Values of static permittivity, density and maximum zone-centre phonon frequency without LO shift calculated for crystals of space group Cmc2_1

The table lists the calculated static permittivity, density and maximum zone-centre phonon frequency without LO shift of 10 crystals of space group Cmc2_1. All values were obtained with PBEsol in Quantum ESPRESSO.

| crystal | static relative permittivity | density (g/cm³) | max. phonon at Γ, no LO shift (cm⁻¹) |
|---|---|---|---|
| NaSi2N3 | 9 | 3.2 | 1101.4 |
| LiSi2N3 | 9 | 3.0 | 1059.6 |
| Si2N2O | 6 | 2.8 | 1056.5 |
| Al2O3 | 6 | 2.5 | 1031.3 |
| Li2SiO3 | 6 | 2.5 | 1017.2 |
| Na2SiO3 | 6 | 2.6 | 999.8 |
| Ge2N2O | 8 | 4.5 | 882.0 |
| Si2SnC3 | 12 | 4.9 | 827.2 |
| AlGa2N3 | 10 | 5.2 | 705.1 |
| RbKS3 | 7 | 2.7 | 455.9 |

The densities and static permittivities in the table are broadly correlated: crystals with a higher density mostly show a higher static permittivity. Counter to this tendency, the static permittivity of Ge2N2O (8) is lower than that of LiSi2N3 (9), even though the density of Ge2N2O is higher (4.5 g/cm³ vs 3.0 g/cm³).